Below are ionisation energy, minimum direct gap and electron affinity of 10 films with (111) faces. All values were calculated with PBEsol in Quantum ESPRESSO 7.5.

```
crystal       crystal structure                               film  ionisation energy (eV)  minimum direct gap (eV)  electron affinity (eV)
Ge3Br(111)                    –  10 Å, H-capped, Br at the surface                     5.4                     0.19                    5.21
Ag8SeO3(111)                  –            11 Å, Se at the surface                     5.1                     0.64                    4.45
Sn(111)                 diamond                    3.8 Å, H-capped                     4.9                     0.66                    4.26
Si(111)                 diamond                    9.5 Å, H-capped                     4.8                     1.76                    3.79
Ge(111)                 diamond                    6.5 Å, H-capped                     4.6                     0.66                    3.95
Na3AgO2(111)                  –            13 Å, Ag at the surface                     4.5                     0.16                    4.32
Na3LiO2(111)                  –            13 Å, Li at the surface                     4.3                     2.15                    2.14
C(111)                  diamond                    8.2 Å, H-capped                     3.7                     2.85                    0.85
Mg2Si(111)         antifluorite                             11.0 Å                     3.4                     1.30                    2.89
Na2O(111)                     –            13 Å, Na at the surface                     3.1                     1.68                    1.43
```

The electron affinity and the minimum direct gap tend to move in opposite directions: a larger electron affinity mostly comes with a smaller minimum direct gap. An exception: Ge3Br(111) has a larger electron affinity than Na3AgO2(111) (5.21 eV against 4.32 eV), while its minimum direct gap is larger (0.19 eV against 0.16 eV). Minimum direct gap ranges from 0.16 eV for Na3AgO2(111) to 2.85 eV for C(111).